For 8 tungsten-doped crystals, the maximum atomic spin moment and substitution energy were calculated with PBEsol in GPAW 26.7.0 and are given in the table.

| crystal | crystal structure | defect | max. spin moment of an atom (μB) | substitution energy (eV) |
|---|---|---|---|---|
| HfCoSi | half-Heusler | W-doped, cell of 24 atoms | 0.000 | 0.0 |
| NaNO2 | Imm2 | W-doped, cell of 32 atoms | 0.058 | 2.9 |
| Ti2MnCo | Heusler | W-doped, cell of 32 atoms | 0.325 | 1.0 |
| YNbO4 | P2/c | W-doped, cell of 24 atoms | 0.588 | 3.1 |
| TiAl4Ag2Mo | P4/mmm | W-doped, cell of 32 atoms | 0.793 | 0.8 |
| HfCo | CsCl type | W-doped, cell of 32 atoms | 0.825 | 1.6 |
| Cs2ReCl6 | Fm-3m | W-doped, cell of 36 atoms | 2.121 | -0.7 |
| ZrVF6 | Fm-3m | W-doped, cell of 32 atoms | 2.458 | 5.6 |

In this set, the maximum atomic spin moment does not follow the substitution energy in any clear way. All defects are neutral. Their energies refer to atoms exchanged with the pure elements.